Listed below are mean nearest-neighbour distance, formation energy and band gap for 12 crystals that contain caesium. None of the values is measured, since all come from PBEsol calculations in GPAW 26.7.0.

```
crystal                 mean nearest-neighbour distance (Å)  formation energy (eV/atom)  band gap (eV)
CsReO4 (I4_1/amd)                                    1.9520                       -1.93          4.381
Cs2PtH6 (Fm-3m)                                      1.9840                       -0.44          3.758
CsKMnH6 (F-43m)                                      1.9562                       -0.11          2.354
Cs2AlInBr4Cl2 (I4/mmm)                               2.7721                       -1.53          1.996
CsNaPb2Cl6 (P4/mmm)                                  3.0076                       -1.40          1.779
Cs2TeI6 (Fm-3m)                                      3.1930                       -1.06          1.133
Cs4Si2As3P (Cm)                                      2.8143                       -0.49          1.067
Cs2PbI3Cl3 (R3m)                                     2.9664                       -1.23          0.000
CsSnIBrCl (P4/mmm)                                   3.1045                       -1.28          0.000
CsScBr2Cl (P4/mmm)                                   2.8197                       -1.87          0.000
Cs2OsBr3Cl3 (Fmm2)                                   2.6731                       -1.20          0.000
CsK (P4/mmm)                                         4.8383                        0.00          0.000
```

The formation energy and the mean nearest-neighbour distance do not appear to be related in any clear way in these data. Averaged over the 6 crystals that contain chlorine, the formation energy is -1.42 eV/atom. For the rest of the table the mean is -0.67 eV/atom. Across the table, the formation energy is highest for CsK and lowest for CsReO4. The two values are 0.00 eV/atom and -1.93 eV/atom.